Below are 13 point defects in crystals that contain silicon with their gap between filled and empty levels and defect formation energy. The values come from calculations with PBEsol, run in CP2K.

| crystal | crystal structure | defect | gap between filled and empty levels (eV) | defect formation energy (eV) |
|---|---|---|---|---|
| SiGe3 | R3m | Si-on-Ge antisite (next to 3 Ge and 1 Si), cell of 28 atoms | 0.28 | -0.122 |
| Si2Ge2Sn | Cm | Si-on-Ge antisite (next to 3 Si and 1 Sn), cell of 30 atoms | 0.22 | 0.040 |
| Si2Ge5 | C2/m | Ge-on-Si antisite (next to 4 Ge), cell of 28 atoms | 0.37 | 0.082 |
| SiGe7 | Amm2 | Ge-on-Si antisite, cell of 32 atoms | 0.12 | 0.116 |
| Si7Ge6Sn | R3m | H interstitial, cell of 43 atoms | 0.00 | 1.147 |
| Si3Ge2Sn | Imm2 | Ge vacancy (next to 2 Ge and 2 Sn), cell of 29 atoms | 0.00 | 1.247 |
| SiGe9 | R3m | Cu interstitial, cell of 41 atoms | 0.00 | 1.591 |
| SiSnC2 | P3m1 | H interstitial, cell of 33 atoms | 0.00 | 2.031 |
| SiGe | P3m1 | Ge vacancy (next to 1 Ge and 3 Si), cell of 31 atoms | 0.00 | 2.657 |
| Si3Ge3N8 | P-6 | Ge-on-Si antisite, cell of 28 atoms | 3.37 | 2.700 |
| Si3Ge5 | R3m | Ge interstitial, cell of 33 atoms | 0.00 | 3.139 |
| SiO2 | P3_121 | O vacancy, cell of 26 atoms | 5.42 | 5.276 |
| SiC | P6_3mc | Si vacancy (site 1 of 2), cell of 31 atoms | 0.07 | 6.795 |

Sorting these crystals by gap between filled and empty levels gives no clear order in defect formation energy. All defects here are neutral. The energies refer to exchange of atoms with the pure elements.